### Calculated Young's modulus, bulk modulus and volume per atom of crystals of space group P6_322

Calculations with PET-MAD-S 1.6 in UPET were carried out for 9 crystals of space group P6_322, and the resulting Young's modulus, bulk modulus and volume per atom are tabulated below.

| crystal | Young's modulus (GPa) | bulk modulus (GPa) | volume per atom (Å³) |
|---|---|---|---|
| TaAl5 | 161.4 | 107 | 15.9 |
| NbAl5 | 129.9 | 108 | 16.0 |
| Al5Mo | 213.7 | 123 | 15.1 |
| Al5W | 210.4 | 127 | 15.1 |
| NbCu5 | 138.0 | 155 | 12.7 |
| TaCu5 | 158.3 | 162 | 12.7 |
| Cu5Mo | 139.7 | 164 | 12.3 |
| Ti3VWSi3 | 260.8 | 164 | 14.7 |
| NbMo2N3 | 413.7 | 282 | 10.3 |

If the crystals are compared pairwise, the one with the higher bulk modulus mostly has the smaller volume per atom. If Ti3VWSi3 is compared with NbCu5, the tendency is seen to be reversed. The bulk modulus of Ti3VWSi3 (164 GPa) is higher than that of NbCu5 (155 GPa), whereas its volume per atom (14.7 Å³) is larger than that of NbCu5 (12.7 Å³). A mean volume per atom of 15.5 Å³ is obtained for the 4 crystals that contain aluminium, and one of 12.5 Å³ for the rest.